## Volume per atom and elastic constant C11 of crystals that contain lithium

We calculate the volume per atom and elastic constant C11 of 9 crystals that contain lithium with PET-MAD-S 1.6, using UPET 0.3.1, and collect the results in the table below.

\begin{tabular}{lrrr}
\hline
crystal & structure & volume per atom (Å³) & C11 (GPa) \\
\hline
LiCuF2 & P6\_3/mmc & 9.4 & 123 \\
LiAs & P4/mmm & 16.1 & 109 \\
LiGaPdH6 & P-31c & 8.6 & 92 \\
Li6SeC & P-6m2 & 13.3 & 64 \\
LiCdAg2 & Heusler & 17.5 & 61 \\
Li4AsH & I4\_1/a & 15.3 & 38 \\
LiAgCl3 & R3c & 21.2 & 33 \\
LiMgHg & half-Heusler & 20.9 & 33 \\
Li3Hg & Fm-3m & 17.1 & 29 \\
\hline
\end{tabular}

The elastic constant C11 ranges from 29 GPa for Li3Hg to 123 GPa for LiCuF2. The data show a broad trend in which the elastic constant C11 is lower where the volume per atom is larger. LiAs departs from this trend: its volume per atom is larger than that of Li6SeC (16.1 Å³ against 13.3 Å³), yet its elastic constant C11 is higher (109 GPa against 64 GPa).